Calculated shear modulus, lattice parameter c and volume per atom of crystals with the wurtzite structure

For 12 crystals with the wurtzite structure, the table gives the shear modulus, lattice parameter c and volume per atom, all calculated in MACE 0.3.16 at the MACE-MPA-0+D3(BJ) level.

```json
[
  {"crystal": "BN", "shear modulus (GPa)": 330, "c (Å)": 4.17, "volume per atom (Å³)": 5.8},
  {"crystal": "BP", "shear modulus (GPa)": 104, "c (Å)": 5.28, "volume per atom (Å³)": 11.4},
  {"crystal": "ZnO", "shear modulus (GPa)": 39, "c (Å)": 5.28, "volume per atom (Å³)": 12.2},
  {"crystal": "BAs", "shear modulus (GPa)": 81, "c (Å)": 5.61, "volume per atom (Å³)": 13.8},
  {"crystal": "InN", "shear modulus (GPa)": 51, "c (Å)": 5.74, "volume per atom (Å³)": 15.8},
  {"crystal": "LiCl", "shear modulus (GPa)": 7, "c (Å)": 6.19, "volume per atom (Å³)": 20.2},
  {"crystal": "GaP", "shear modulus (GPa)": 41, "c (Å)": 6.34, "volume per atom (Å³)": 20.3},
  {"crystal": "GaAs", "shear modulus (GPa)": 35, "c (Å)": 6.60, "volume per atom (Å³)": 22.9},
  {"crystal": "MgSe", "shear modulus (GPa)": 16, "c (Å)": 6.80, "volume per atom (Å³)": 26.1},
  {"crystal": "AgCl", "shear modulus (GPa)": 0, "c (Å)": 6.91, "volume per atom (Å³)": 26.7},
  {"crystal": "ZnTe", "shear modulus (GPa)": 20, "c (Å)": 7.08, "volume per atom (Å³)": 28.7},
  {"crystal": "CdSe", "shear modulus (GPa)": 12, "c (Å)": 7.09, "volume per atom (Å³)": 29.0}
]
```

The largest volume per atom in the table belongs to CdSe, at 29.0 Å³, and the smallest volume per atom belongs to BN, at 5.8 Å³. There is a general tendency here: the lattice parameter c is mostly larger where the volume per atom is larger. On average, the volume per atom is 10.3 Å³ for the 3 crystals that contain boron and 22.4 Å³ for the rest.